The table below lists the formation energy, volume per atom and maximum zone-centre phonon frequency without LO shift of 10 crystals of four elements. I calculated all values with MACE-MPA-0 in MACE 0.3.16.

```json
[
  {"crystal": "Ba3CaRu2Se9 (P-3m1)", "formation energy (eV/atom)": -0.94, "volume per atom (Å³)": 27.6, "max. phonon at Γ, no LO shift (cm⁻¹)": 242},
  {"crystal": "Ga2InAsP2 (P3m1)", "formation energy (eV/atom)": -0.32, "volume per atom (Å³)": 23.8, "max. phonon at Γ, no LO shift (cm⁻¹)": 350},
  {"crystal": "LiMg2Sc3In2 (P-4m2)", "formation energy (eV/atom)": -0.27, "volume per atom (Å³)": 22.1, "max. phonon at Γ, no LO shift (cm⁻¹)": 287},
  {"crystal": "Ba2LaAg5O6 (C2/m)", "formation energy (eV/atom)": -1.44, "volume per atom (Å³)": 17.6, "max. phonon at Γ, no LO shift (cm⁻¹)": 490},
  {"crystal": "VFe5Ge2Sn2 (Cm)", "formation energy (eV/atom)": -0.04, "volume per atom (Å³)": 15.0, "max. phonon at Γ, no LO shift (cm⁻¹)": 215},
  {"crystal": "La3Eu3Ga2O10 (Fmm2)", "formation energy (eV/atom)": -2.84, "volume per atom (Å³)": 14.3, "max. phonon at Γ, no LO shift (cm⁻¹)": 591},
  {"crystal": "Ca2NbSbO6 (P4/mmm)", "formation energy (eV/atom)": -2.36, "volume per atom (Å³)": 14.1, "max. phonon at Γ, no LO shift (cm⁻¹)": 569},
  {"crystal": "FeNi2Pd2Pt (C2)", "formation energy (eV/atom)": -0.05, "volume per atom (Å³)": 13.7, "max. phonon at Γ, no LO shift (cm⁻¹)": 241},
  {"crystal": "Ti2NbCo8Cu (Pmm2)", "formation energy (eV/atom)": -0.17, "volume per atom (Å³)": 12.4, "max. phonon at Γ, no LO shift (cm⁻¹)": 358},
  {"crystal": "ZnIn2SiO6 (P-6m2)", "formation energy (eV/atom)": -1.82, "volume per atom (Å³)": 12.2, "max. phonon at Γ, no LO shift (cm⁻¹)": 983}
]
```

A higher formation energy usually goes with a lower maximum zone-centre phonon frequency without LO shift here. The tendency does not hold for Ti2NbCo8Cu and Ba3CaRu2Se9. The formation energy of Ti2NbCo8Cu is -0.17 eV/atom and that of Ba3CaRu2Se9 is -0.94 eV/atom, but the maximum zone-centre phonon frequency without LO shift of Ti2NbCo8Cu, 358 cm⁻¹, is higher than the 242 cm⁻¹ of Ba3CaRu2Se9.